Exercise: comparing density and Debye temperature across crystals that contain cadmium

In this exercise we look at 7 crystals that contain cadmium. For each one, the density and Debye temperature were calculated with PBE, using GPAW 26.7.0.

```
crystal                     density (g/cm³)  elastic Debye temperature (K)
NaLi5CdCl8 (Immm)                     2.521                            290
HgCdTe2 (P-4m2)                       6.499                            144
Li2ZnCdAs2 (P-4m2)                    4.872                            324
Zn2CdSe3 (P3m1)                       5.215                            232
Cd2HgTe2S (P3m1)                      6.041                            159
CdAu (WC type)                       13.081                            143
RbCdCl3 (cubic perovskite)            3.453                            212
```

The density ranges from 2.521 g/cm³ for NaLi5CdCl8 up to 13.081 g/cm³ for CdAu. Comparing the columns, crystals with a higher density mostly have a lower Debye temperature. An exception appears with Li2ZnCdAs2 and NaLi5CdCl8. Although Li2ZnCdAs2 has the higher density (4.872 g/cm³ against 2.521 g/cm³), its Debye temperature of 324 K is higher than the 290 K of NaLi5CdCl8.

As always with such calculations, they do not show whether all of these crystals can be made, and some have only been studied on paper.